The table below lists the volume per atom, band gap and density of 17 crystals that contain antimony, as calculated with r2SCAN+rVV10 in VASP. The mean atomic mass is determined by the formula alone and does not come from the calculations.

```
crystal	structure	mean atomic mass (u)	volume per atom (Å³)	band gap (eV)	density (g/cm³)
BiSb	P4/mmm	165	31.771	0.0	8.6
TiCoSb	half-Heusler	76	16.614	1.2	7.6
GeBi2Sb2I2	R-3m	141	33.348	0.2	7.0
GeBiSbSe4	R3m	103	26.599	0.3	6.4
Sn2Sb2Te5	R3m	124	33.117	0.0	6.2
ScGe2SbTe5	P3m1	106	29.047	0.4	6.0
GeBi3SbS7	P3m1	87	24.644	0.8	5.9
Sb4Te3S3	C2/m	97	29.333	0.0	5.5
Ga2SbAs	P3m1	84	25.526	0.0	5.5
ScSbSe3	R3m	81	25.543	1.1	5.2
Ga2In2SbP3	P3m1	73	24.769	0.0	4.9
NiSb2F12	P-1	35	12.374	3.2	4.7
Ge2Sb2S5	P-3m1	61	22.139	0.5	4.6
AlB3Sb4	Pmm2	68	25.510	0.0	4.4
Al2GaInSb2P2	Cm	68	25.592	0.3	4.4
GaSbP2	P3m1	63	25.940	0.0	4.1
Al3SbAsP	P3m1	51	23.961	0.7	3.6
```

Of the crystals listed, BiSb has the highest density, at 8.6 g/cm³, and Al3SbAsP the lowest, at 3.6 g/cm³. For most entries, a higher density is accompanied by a higher mean atomic mass. This does not hold for TiCoSb and ScGe2SbTe5. The density of TiCoSb is higher (7.6 g/cm³ against 6.0 g/cm³), but its mean atomic mass is lower (76 u against 106 u). ScGe2SbTe5 is the less dense of the two although its atoms are heavier. This is explained by the larger volume per atom of ScGe2SbTe5, 29.047 Å³ against 16.614 Å³ for TiCoSb. Since density is the mean atomic mass divided by the volume per atom, the larger volume outweighs the larger mass. The mean density is 7.0 g/cm³ among the 4 crystals that contain bismuth and 5.1 g/cm³ among those that do not.

It cannot be concluded from these calculations that all of the crystals listed can be made, since some exist only on paper.